## Calculated Poisson's ratio and elastic constant C12 of crystals of space group Pm-3m

The table below lists the Poisson's ratio and elastic constant C12 of 8 crystals of space group Pm-3m, all calculated with GFN1-xTB in tblite 0.8.0.

```
crystal	Poisson's ratio	C12 (GPa)
HfV3C4	0.2871	96
Ti4CN3	0.2952	168
TiGa3N4	0.2352	65
ZrV3C4	0.2823	104
Ti4C3N	0.2805	173
V4CN3	0.2949	115
ScGa3N4	0.1197	13
Cu4Br3Cl	0.3532	50
```

A plot of the elastic constant C12 against the Poisson's ratio would show the points scattered without a clear trend. With Poisson's ratios of 0.2823 and 0.2805, ZrV3C4 and Ti4C3N are practically alike in this respect, but their elastic constants C12 of 104 GPa and 173 GPa are clearly apart.